For each of 13 films with (110) faces that contain phosphorus, the following table gives the mean nearest-neighbour distance and surface energy as calculated with MACE-MPA-0 in MACE.

| crystal | crystal structure | film | mean nearest-neighbour distance (Å) | surface energy (J/m²) |
|---|---|---|---|---|
| AlP(110) | zinc blende | 15.5 Å | 2.3518 | 0.85 |
| LaP(110) | rock salt | 12.7 Å | 2.9167 | 1.18 |
| Al3Sb2P(110) | Cmc2_1 | 12.5 Å | 2.4568 | 0.56 |
| BP(110) | zinc blende | 20.9 Å | 1.9379 | 1.70 |
| NbP(110) | I4_1md | 4.7 Å | 2.4765 | 1.75 |
| In2AsP(110) | I-42d | 8.4 Å | 2.5710 | 0.51 |
| Al3PN2(110) | Cmc2_1 | 5.0 Å | 1.9285 | 1.17 |
| GaP(110) | zinc blende | 9.7 Å | 2.3542 | 0.75 |
| ZnGeP2(110) | I-42d | 7.7 Å | 2.3388 | 0.64 |
| ScP(110) | rock salt | 11.3 Å | 2.6085 | 1.52 |
| MnRhP4(110) | P2/m | 7.3 Å | 2.2335 | 1.03 |
| AlB2P3(110) | Cmc2_1 | 5.2 Å | 1.9770 | 0.81 |
| Mg2P2O7(110) | C2/m | 5.0 Å | 1.6352 | 0.60 |

Across the table, the mean nearest-neighbour distance ranges from 1.6352 Å for Mg2P2O7(110) to 2.9167 Å for LaP(110). For these entries, knowing the surface energy does not allow the mean nearest-neighbour distance to be judged in any clear way.